# Calculated effective hole mass and Poisson's ratio for crystals that contain scandium

We calculated the effective hole mass and Poisson's ratio of 12 crystals that contain scandium with PBE, using the unnamed plane-wave code, and list them in the table.

| crystal | hole mass (mₑ) | Poisson's ratio |
|---|---|---|
| Sc3AlN4 (C2/m) | 0.405 | 0.21 |
| Sc3Al2N5 (Immm) | 0.417 | 0.22 |
| Sc3In2N5 (I4/mmm) | 0.544 | 0.23 |
| ScAlO3 (P4/mbm) | 0.690 | 0.25 |
| ScPb2SbO6 (P4/mmm) | 0.651 | 0.27 |
| ScGaO3 (R-3c) | 0.950 | 0.29 |
| ScGa3In2N6 (Cm) | 0.460 | 0.30 |
| Sc3Ga5N8 (P3m1) | 0.647 | 0.31 |
| ScInSi2O7 (C2) | 2.434 | 0.31 |
| ScInO3 (R-3c) | 0.780 | 0.32 |
| ScGaN2 (P3m1) | 2.637 | 0.32 |
| Sc3Ga2InN6 (R3) | 2.229 | 0.32 |

Among the crystals, 3 contain aluminium. Their Poisson's ratio averages 0.23, while that of the others averages 0.30. The Poisson's ratio and the effective hole mass largely go together: a higher Poisson's ratio usually comes with a larger effective hole mass. Not every pair fits, however. Compared with ScAlO3, ScGa3In2N6 has the higher Poisson's ratio, 0.30 against 0.25, and still its effective hole mass of 0.460 mₑ is smaller than the 0.690 mₑ of ScAlO3.